## Table of volume per atom and density for crystals of four elements

For 9 crystals of four elements, the volume per atom and density were calculated at the PBE+D3(BJ) level using VASP 6.6.1. The results are collected in the following table. The mean atomic mass is not a result of the calculations. It follows directly from the chemical formula.

```
crystal	volume per atom (Å³)	mean atomic mass (u)	density (g/cm³)
Mg6SbAsP2 (C2/m)	22.86	40	2.94
Ti2W2Se5S3 (P3m1)	19.44	80	6.79
TiSnP2I2 (Pm)	25.61	80	5.21
Ga8Te4Se3S (P3m1)	26.83	84	5.17
W3MoSe4S4 (P3m1)	18.57	91	8.13
Nb3WTe4S4 (R3m)	21.59	92	7.06
AlGa2InTe4 (P3m1)	31.31	99	5.25
Hf3V2Te2Se8 (P3m1)	22.83	102	7.39
ReW3Te4S4 (Pm)	21.28	115	8.95
```

Of all entries, ReW3Te4S4 has the highest density (8.95 g/cm³) and Mg6SbAsP2 the lowest (2.94 g/cm³). The mean atomic mass and the density tend to rise together: where the mean atomic mass is higher, the density is usually higher too.

The trend does not hold for every pair. AlGa2InTe4 has the higher mean atomic mass (99 u against 91 u), yet its density is lower than that of W3MoSe4S4 (5.25 g/cm³ against 8.13 g/cm³). The volume per atom of AlGa2InTe4 is 31.31 Å³, that of W3MoSe4S4 is 18.57 Å³. This difference outweighs the heavier atoms of AlGa2InTe4, and so AlGa2InTe4 is less dense than W3MoSe4S4. The 4 crystals that contain tungsten have a mean density of 7.73 g/cm³. The others have a mean of 5.19 g/cm³.